## Calculated elastic constant C33 and transverse speed of sound for crystals of space group P3m1 that contain silver

The table lists the elastic constant C33 and transverse speed of sound of 9 crystals of space group P3m1 that contain silver, calculated with PET-OMat-S in UPET 0.3.1.

```
crystal      C33 (GPa)  transverse speed of sound (km/s)
InAgAu4Sn6        81.8                              1.04
CuAg2Sn          122.5                              1.04
In2NiAgAu        151.9                              1.38
InCoAgPd         182.9                              1.72
Al3CuAg          143.9                              2.02
TiCuAg           190.7                              2.04
CoCu2Ag          212.9                              2.22
CoNi3Cu8Ag4      219.8                              2.26
Co2CuAg          225.9                              2.38
```

Crystals with a higher transverse speed of sound tend to have a higher elastic constant C33, though not in every case. Al3CuAg runs against this: its transverse speed of sound is higher than that of In2NiAgAu (2.02 km/s against 1.38 km/s), yet its elastic constant C33 is lower (143.9 GPa against 151.9 GPa). For the 4 crystals that contain cobalt, the mean elastic constant C33 comes to 210.4 GPa. For the others it comes to 138.2 GPa.